We start with 20 crystals of space group Cmce. Their density and volume per atom were calculated with MACE-MPA-0 in MACE, and the table shows the results. The mean atomic mass was not obtained from the calculations but simply worked out from each formula.

```
crystal,density (g/cm³),mean atomic mass (u),volume per atom (Å³)
SiO2,1.88,20.03,17.68
Ca2RuO4,4.57,35.03,12.73
Ca2RhO4,4.59,35.29,12.78
Ca2TaO4,5.62,46.44,13.72
Ca2IrO4,6.18,48.05,12.91
MgHfO3,6.70,50.16,12.43
Ba4Ti3O10,5.81,50.17,14.34
La2CuO4,6.88,57.91,13.97
NiGe2,7.33,67.98,15.39
CoGe2,7.74,68.06,14.60
Bi2TeO6,8.36,71.28,14.16
Hf2Ni3Si4,8.81,71.71,13.51
Ba3AlAs3,4.76,94.82,33.06
K2SnTe3,4.11,96.62,39.05
Ag2Se,7.63,98.24,21.37
Ag2Te,7.72,114.45,24.63
SnBi,8.99,163.84,30.25
YBi2,9.14,168.96,30.69
LaBi2,9.17,185.62,33.60
LuBi2,11.05,197.64,29.70
```

If you sort the table by density, you will find that a higher density generally means a higher mean atomic mass. MgHfO3 and K2SnTe3 are an example that does not fit. Although the density of MgHfO3 is higher (6.70 g/cm³, versus 4.11 g/cm³ for K2SnTe3), its mean atomic mass is lower (50.16 u, versus 96.62 u). Although the atoms of K2SnTe3 are heavier than those of MgHfO3, K2SnTe3 is the less dense crystal. This is because each atom occupies more space, 39.05 Å³ compared with 12.43 Å³. Density depends only on mass and volume per atom, so the larger volume more than makes up for the heavier atoms.